### Point defects in crystals that contain titanium: distance to the site's neighbours and change in volume per atom

For 16 point defects in crystals that contain titanium I give here the distance to the site's neighbours and change in volume per atom. The values come from my own calculations with MACE-MPA-0, run in MACE 0.3.16.

```json
[
  {"crystal": "TiO2", "crystal structure": "I4_1/amd", "defect": "Au-doped, cell of 30 atoms", "mean distance to neighbours (Å)": 2.1101, "change in volume (%)": 2.3},
  {"crystal": "NaTiO2", "crystal structure": "R-3m", "defect": "Zr-doped, cell of 28 atoms", "mean distance to neighbours (Å)": 2.1437, "change in volume (%)": 2.1},
  {"crystal": "Zr3TiSi4", "crystal structure": "Pm", "defect": "In-doped, cell of 32 atoms", "mean distance to neighbours (Å)": 2.7997, "change in volume (%)": 1.9},
  {"crystal": "HfTi3O8", "crystal structure": "P2/m", "defect": "6.25% F", "mean distance to neighbours (Å)": 2.1519, "change in volume (%)": 1.6},
  {"crystal": "Ti3Nb3Al2C4", "crystal structure": "P3m1", "defect": "16.7% Sc", "mean distance to neighbours (Å)": 2.1856, "change in volume (%)": 1.5},
  {"crystal": "TiTaSi2", "crystal structure": "Immm", "defect": "Zr-doped, cell of 32 atoms", "mean distance to neighbours (Å)": 2.8901, "change in volume (%)": 1.3},
  {"crystal": "Zr2HfTiO8", "crystal structure": "I-42m", "defect": "N-doped, cell of 24 atoms", "mean distance to neighbours (Å)": 1.9356, "change in volume (%)": 1.1},
  {"crystal": "HfTi2N3", "crystal structure": "P2/m", "defect": "16.7% C", "mean distance to neighbours (Å)": 2.1965, "change in volume (%)": 1.0},
  {"crystal": "HfTiGe2O8", "crystal structure": "Cmmm", "defect": "V-doped, cell of 24 atoms", "mean distance to neighbours (Å)": 1.9740, "change in volume (%)": 0.8},
  {"crystal": "TiMoSi", "crystal structure": "Ima2", "defect": "Ge-doped, cell of 24 atoms", "mean distance to neighbours (Å)": 2.5848, "change in volume (%)": 0.4},
  {"crystal": "Ti2CuAuSi4", "crystal structure": "P-4m2", "defect": "Ta-doped, cell of 32 atoms", "mean distance to neighbours (Å)": 2.8112, "change in volume (%)": 0.3},
  {"crystal": "Ti2Al3Ru", "crystal structure": "I-4m2", "defect": "8.33% Ge", "mean distance to neighbours (Å)": 2.8698, "change in volume (%)": -0.2},
  {"crystal": "Ti6AlInC2", "crystal structure": "P4/mmm", "defect": "Zn-doped, cell of 40 atoms", "mean distance to neighbours (Å)": 2.8989, "change in volume (%)": -0.3},
  {"crystal": "Hf3TiN4", "crystal structure": "Pmmm", "defect": "W-doped, cell of 32 atoms", "mean distance to neighbours (Å)": 2.2519, "change in volume (%)": -0.7},
  {"crystal": "TiSi2O6", "crystal structure": "C222", "defect": "16.7% N", "mean distance to neighbours (Å)": 1.6769, "change in volume (%)": -2.3},
  {"crystal": "MgTiBi2S6", "crystal structure": "R3", "defect": "Zn-doped, cell of 30 atoms", "mean distance to neighbours (Å)": 2.5936, "change in volume (%)": -3.5}
]
```

No crystal here exceeds the distance to the site's neighbours of Zn-doped Ti6AlInC2, which is 2.8989 Å, and none falls below that of TiSi2O6 with 16.7% N, which is 1.6769 Å. In this table the distance to the site's neighbours and the change in volume per atom show no clear relation. I compared the 6 crystals that contain oxygen with the remainder. Their mean distance to the site's neighbours is 1.9987 Å, that of the others 2.6082 Å.